Films that contain aluminium: band gap, ionisation energy and electron affinity

Listed below are 17 films that contain aluminium. Their band gap, ionisation energy and electron affinity were calculated in VASP with r2SCAN. Crystal structures relaxed with PBE before these calculations.

| crystal | crystal structure | film | band gap (eV) | ionisation energy (eV) | electron affinity (eV) |
|---|---|---|---|---|---|
| AlN(10-10) | wurtzite | 16.3 Å | 3.2 | 5.8 | 2.64 |
| Al5GaSb6(010) | Cm | 19.8 Å | 0.9 | 5.0 | 4.06 |
| Al2O3(010) | Pnnm | 14.6 Å | 3.8 | 7.8 | 4.05 |
| ScAlO3(001) | Pnma | 5.0 Å | 3.7 | 6.3 | 2.58 |
| Al5As2P3(11-20) | R3m | 7.9 Å | 1.6 | 5.9 | 4.26 |
| AlIn4As3P2(11-20) | R3m | 6.4 Å | 0.9 | 5.4 | 4.51 |
| AlGa4As5(11-20) | R3m | 6.1 Å | 0.6 | 5.3 | 4.75 |
| Al4Bi2SbP(11-20) | P3m1 | 8.7 Å | 1.2 | 4.9 | 3.71 |
| Al2PN(11-20) | P3m1 | 5.2 Å | 1.8 | 5.6 | 3.75 |
| Sc3Al2InN6(11-20) | – | 9 Å, In at the surface | 0.7 | 3.9 | 3.20 |
| AlIn2As2P(010) | Cm | 6.3 Å | 0.9 | 5.4 | 4.57 |
| ScAlN2(110) | P4/mmm | 6.5 Å | 1.7 | 3.8 | 2.10 |
| AlGaInP3(010) | Imm2 | 8.0 Å | 1.5 | 5.6 | 4.08 |
| Al6SbAs4P(010) | Cm | 18.4 Å | 1.1 | 5.4 | 4.32 |
| Al2CS(11-20) | R3m | 8.6 Å | 0.9 | 4.7 | 3.86 |
| AlIn2SbAs2(11-20) | P3m1 | 8.7 Å | 1.3 | 5.2 | 3.89 |
| Li3Al2GaO6(10-10) | P31m | 9.3 Å | 2.6 | 6.2 | 3.61 |

Of all entries, Al2O3(010) has the largest band gap and AlGa4As5(11-20) the smallest band gap, with 3.8 eV and 0.6 eV. Band gap and ionisation energy tend to rise together in this table.

An exception is ScAlN2(110): its band gap is larger than that of AlIn4As3P2(11-20) (1.7 eV against 0.9 eV), yet its ionisation energy is lower (3.8 eV against 5.4 eV). For the 3 crystals that contain oxygen, the mean band gap is 3.4 eV, compared with 1.3 eV for the rest.